For 15 crystals that contain arsenic, the density and volume per atom were calculated with PET-MAD-S 1.6 in UPET. The results follow. Mean atomic masses are taken from the formulas, not from the calculations.

```
crystal     structure  density (g/cm³)  mean atomic mass (u)  volume per atom (Å³)
Hg2AsCl           R3m              7.0                   128                 30.36
LuScAsP         I-4m2              6.5                    81                 20.78
Ga3InBiAs3       Amm2              6.0                    95                 26.37
BeCuAs       P6_3/mmc              5.6                    49                 14.50
Cu3AsSe4         Amm2              5.6                    73                 21.70
CaAgAs       P6_3/mmc              5.5                    74                 22.40
In5SbAs3P          P1              5.4                    95                 29.02
Ga4SbAs3         Pmm2              5.4                    78                 24.25
Zn3AsP           Cmme              5.3                    60                 18.97
Ga5As3P2         Imm2              4.9                    64                 21.74
BeGeAs2           R3m              4.8                    58                 19.97
Ga3AsP2         I-4m2              4.5                    58                 21.06
MgSnAs2           R3m              4.4                    73                 27.86
Ca2As2O7         C2/m              3.6                    31                 14.39
Li7VAs4          C2/c              3.1                    33                 17.85
```

Crystals with a larger volume per atom tend to have a higher mean atomic mass as well. MgSnAs2 and LuScAsP depart from this. MgSnAs2 has the larger volume per atom (27.86 Å³ against 20.78 Å³), yet its mean atomic mass is lower (73 u against 81 u). The volume per atom ranges from 14.39 Å³ for Ca2As2O7 to 30.36 Å³ for Hg2AsCl.